# Calculated bulk modulus and density of crystals that contain cadmium

We consider 12 crystals that contain cadmium. Their bulk modulus and density were calculated at the LDA level with CP2K 2026.2 and are listed in the table.

```
crystal     structure  bulk modulus (GPa)  density (g/cm³)
ScCd        CsCl type                  85             6.40
CdHg3Te4        P-43m                  46             7.51
CdSe2            Pa-3                  64             6.35
Ti3CdC          Pm-3m                 171             6.20
CdSnO2           I4mm                  90             6.25
CdSe      zinc blende                  56             5.77
Cd2SeS           R-3m                  81             6.74
CdTe         wurtzite                  45             5.94
ZnCdSeS           R3m                  68             5.24
HgCdTe2          P3m1                  45             6.98
CdSnP2          I-42d                  68             4.99
Cd4Te3Se         Amm2                  47             5.91
```

The density does not follow the bulk modulus in any evident way here.

Because LDA usually gives volumes slightly smaller than measured, the densities it gives are usually slightly too high.